Consider 7 crystals of space group Cmcm. For each of them, density of states near the Fermi level and lattice parameter c were calculated with LDA, using Quantum ESPRESSO, and the results are collected in the table.

```
crystal  DOS within 0.2 eV of the Fermi level (states/eV per atom)  c (Å)
TiSi                                                           0.4  3.552
TiAl2                                                          0.7  3.722
AlWB                                                           0.2  3.085
YSi                                                            0.5  3.776
HfSi                                                           0.2  3.687
YGe                                                            0.5  3.871
ZrSi                                                           0.3  3.715
```

Consider the series TiSi 0.4 states/eV per atom, ZrSi 0.3 states/eV per atom, HfSi 0.2 states/eV per atom. One element is replaced by the next heavier member of its group each time, and each step lowers the density of states near the Fermi level. Next, set lattice parameter c against density of states near the Fermi level. On the whole, the crystals with a larger lattice parameter c are those with a higher density of states near the Fermi level. YGe runs against this trend. Its lattice parameter c is larger than that of TiAl2 (3.871 Å against 3.722 Å), yet its density of states near the Fermi level is lower (0.5 states/eV per atom against 0.7 states/eV per atom). Similar lattice parameter c does not guarantee similar density of states near the Fermi level, as TiAl2 (3.722 Å, 0.7 states/eV per atom) and ZrSi (3.715 Å, 0.3 states/eV per atom) show.